**Calculated volume per atom, transverse speed of sound and density of crystals of space group P3m1**

This entry gives the calculated volume per atom, transverse speed of sound and density for 11 crystals of space group P3m1, obtained with PET-MAD-S 1.6 in UPET 0.3.1.

```
crystal	volume per atom (Å³)	transverse speed of sound (km/s)	density (g/cm³)
CuPtIrRu	13.9	2.53	16.5
ZrV5CN5	9.1	5.26	6.5
GePb3C2	23.0	1.77	8.7
Sr3CaMg8	31.3	2.77	2.2
Ga6SbAs3N2	19.7	2.46	5.6
CdHg2S3	25.9	1.37	6.5
TaWC	13.1	2.85	15.9
Cd3HgTe2SeS	31.1	1.35	6.0
MgCd5Se3S3	26.6	1.82	4.8
TaVN	11.9	2.78	11.5
LuMgCuAs2	19.8	2.54	6.9
```

A higher transverse speed of sound generally goes along with a smaller volume per atom in this table, although the trend is not strict. Against the trend, the volume per atom of Sr3CaMg8 is larger than that of GePb3C2, 31.3 Å³ against 23.0 Å³, although its transverse speed of sound is higher, 2.77 km/s against 1.77 km/s. ZrV5CN5 shows the highest transverse speed of sound in the table, at 5.26 km/s, while Cd3HgTe2SeS shows the lowest transverse speed of sound, at 1.35 km/s. A mean transverse speed of sound of 3.50 km/s holds for the 3 crystals that contain nitrogen, against 2.12 km/s for the rest. A similar transverse speed of sound does not mean a similar volume per atom: Sr3CaMg8 has 2.77 km/s and 31.3 Å³, TaVN has 2.78 km/s and 11.9 Å³.